Crystals that contain copper: formation energy and mean nearest-neighbour distance

Listed below are the formation energy and mean nearest-neighbour distance of 7 crystals that contain copper. All values were obtained from calculations with PBEsol in VASP.

| crystal | structure | formation energy (eV/atom) | mean nearest-neighbour distance (Å) |
|---|---|---|---|
| TlCuO | Cmme | -0.4044 | 2.0476 |
| Co2Cu | I4/mcm | 0.4214 | 2.2162 |
| MgCu4S5 | I-4 | -0.4114 | 2.2407 |
| CuAgHgGeS4 | I-4 | -0.2826 | 2.3254 |
| In4Cu3AgS8 | C2 | -0.4538 | 2.3295 |
| Cu2AuSn3 | P6_3/mmc | -0.1325 | 2.6127 |
| Cu4AgAu3Sn4 | Amm2 | -0.0928 | 2.6724 |

Within this table, the formation energy gives no clear indication of the mean nearest-neighbour distance. The mean nearest-neighbour distance ranges from 2.0476 Å for TlCuO to 2.6724 Å for Cu4AgAu3Sn4.